Computed Fermi velocity and formation energy of crystals that contain tantalum

Listed here are 10 crystals that contain tantalum together with their Fermi velocity and formation energy. The calculations used PBE as implemented in GPAW.

```
crystal                mean Fermi velocity (×10⁵ m/s)  formation energy (eV/atom)
TaCd3 (Cu3Au type)                              5.161                       0.274
TaRuN2 (P-6m2)                                  2.505                      -0.034
TaAl3 (P4/mmm)                                  5.984                      -0.106
TiTaAlRu (P4mm)                                 2.422                      -0.316
HfTaSi2 (Pmmm)                                  5.887                      -0.326
TiTaRu2 (Heusler)                               3.420                      -0.524
TaAlAgRu (F-43m)                                2.552                      -0.082
TaNiSi (half-Heusler)                           3.723                      -0.335
TiTaCo2 (Pmm2)                                  2.602                      -0.261
TaAgIr2 (Heusler)                               4.252                      -0.145
```

Fermi velocity ranges from 2.422 ×10⁵ m/s for TiTaAlRu up to 5.984 ×10⁵ m/s for TaAl3. No clear trend links formation energy to Fermi velocity in this set. Averaged over the 4 crystals that contain ruthenium, the Fermi velocity is 2.725 ×10⁵ m/s. The remaining crystals average 4.601 ×10⁵ m/s.